The values in the table were obtained from r2SCAN calculations in the unnamed plane-wave code and cover the effective hole mass, minimum direct gap and minimum optical phonon frequency of 15 crystals that contain lanthanum. The mean atomic mass was taken from the chemical formula and was not calculated.

```
crystal     structure  hole mass (mₑ)  minimum direct gap (eV)  min. optical phonon at Γ (cm⁻¹)  mean atomic mass (u)
LaYV2O8           I-4             2.3                     3.32                              118                 38.14
CaLa2S4         I-42d             0.9                     2.59                               81                 63.73
LaLuO3           R-3c             1.0                     4.35                             -106                 72.38
LaLu2YO6       P4/mmm             0.9                     1.44                             -247                 67.38
LaSc2S4Br      P4/mmm             0.6                     0.98                               26                 54.62
LaY4N5           R-3m             0.4                     0.78                               52                 56.46
LaBi2ClO4      P4/mmm             1.0                     2.09                               52                 82.04
LaLuO3          P-6m2             1.8                     2.52                               81                 72.38
KLaHf2S6       P4/mmm             0.7                     1.24                              -94                 72.73
LaYSc2O6       P4/mmm             0.7                     3.06                             -206                 41.37
La4N3F3          P2/m             1.6                     1.50                              -76                 65.47
LaLuSe3          Pnma             0.4                     2.21                               27                110.16
La2Si3N4O3    P-42_1m             1.4                     3.63                               76                 38.84
Ba2LaSbO6         R-3             7.3                     4.91                               35                 63.13
LaYTa2O8           C2             2.0                     4.77                              108                 59.81
```

- The largest minimum direct gap in the table was found for Ba2LaSbO6 (4.91 eV), the smallest minimum direct gap for LaY4N5 (0.78 eV).
- Crystals with a larger minimum direct gap mostly had a larger effective hole mass as well.
- LaYSc2O6 did not follow this tendency. Its minimum direct gap was larger than that of La4N3F3 (3.06 eV against 1.50 eV), yet its effective hole mass was smaller, at 0.7 mₑ against 1.6 mₑ.
- A further deviation appeared when LaLuO3 (R-3c) was compared with LaLuO3 (P-6m2). The effective hole mass of LaLuO3 (R-3c) came out smaller (1.0 mₑ against 1.8 mₑ), although LaLuO3 (R-3c) had the larger minimum direct gap (4.35 eV against 2.52 eV).

A negative number in the phonon table denoted an imaginary frequency. We read each such case as a sign that the structure was unstable in this form.